The shear modulus, bulk modulus and lattice parameter c of crystals of the NiAs type

The shear modulus, bulk modulus and lattice parameter c of 14 crystals of the NiAs type are listed below. They were computed with UPET 0.3.1, using PET-OMat-S.

```
crystal,shear modulus (GPa),bulk modulus (GPa),c (Å)
SiC,137,249.04,4.756
NiSe,27,110.18,5.195
TaC,142,279.43,5.559
SiGe,14,58.81,5.607
ScS,48,90.99,6.383
ScSe,41,81.60,6.517
InP,15,70.51,6.644
CdSe,9,60.37,6.688
ScTe,32,64.56,6.813
MgTe,22,46.38,6.887
GaSb,8,55.27,7.193
YSb,35,57.36,7.492
InBi,6,42.44,7.583
AlRh,66,162.04,7.914
```

At the top of the range in bulk modulus stands TaC, with 279.43 GPa. At the bottom stands InBi, with 42.44 GPa. As a tendency, the bulk modulus is higher in crystals whose shear modulus is higher. This does not hold for every pair. The tendency fails for YSb and InP. Of the two, YSb has the higher shear modulus, with 35 GPa against 15 GPa. But the bulk modulus of YSb is lower: 57.36 GPa against 70.51 GPa. Along ScS 90.99 GPa, ScSe 81.60 GPa, ScTe 64.56 GPa, one element is replaced by the next one down its group. Each step lowers the bulk modulus.